# Computed density of states near the Fermi level and distance to the site's neighbours across point defects in crystals that contain tantalum

Calculations with PBE in Quantum ESPRESSO gave the density of states near the Fermi level and distance to the site's neighbours of 7 point defects in crystals that contain tantalum, which are listed here.

| crystal | crystal structure | defect | DOS within 0.4 eV of the Fermi level (states/eV per atom) | mean distance to neighbours (Å) |
|---|---|---|---|---|
| Ta3NbN4 | Pm | 16.7% Zr | 0.3 | 2.183 |
| TaWS4 | – | 6.25% Cl, sheet | 0.3 | 2.526 |
| CaTa2PbO6 | I-42m | 16.7% N | 0.2 | 1.995 |
| TaCr2 | cubic Laves | 25% Ti | 0.8 | 2.890 |
| Ta3NbC4 | Pm-3m | W-doped, cell of 32 atoms | 0.3 | 2.216 |
| TaVC | P3m1 | Cl-doped, cell of 27 atoms | 0.6 | 2.302 |
| Ta | bcc | 6.25% Mn | 1.2 | 2.780 |

The density of states near the Fermi level and the distance to the site's neighbours generally rise together across the table. The tendency does not hold for Cl-doped TaVC and TaWS4 with 6.25% Cl. The density of states near the Fermi level of Cl-doped TaVC is higher, 0.6 states/eV per atom against 0.3 states/eV per atom, but its distance to the site's neighbours, 2.302 Å, is smaller than that of TaWS4 with 6.25% Cl, 2.526 Å. The largest distance to the site's neighbours in the table belongs to TaCr2 with 25% Ti, at 2.890 Å. The smallest distance to the site's neighbours belongs to CaTa2PbO6 with 16.7% N, at 1.995 Å.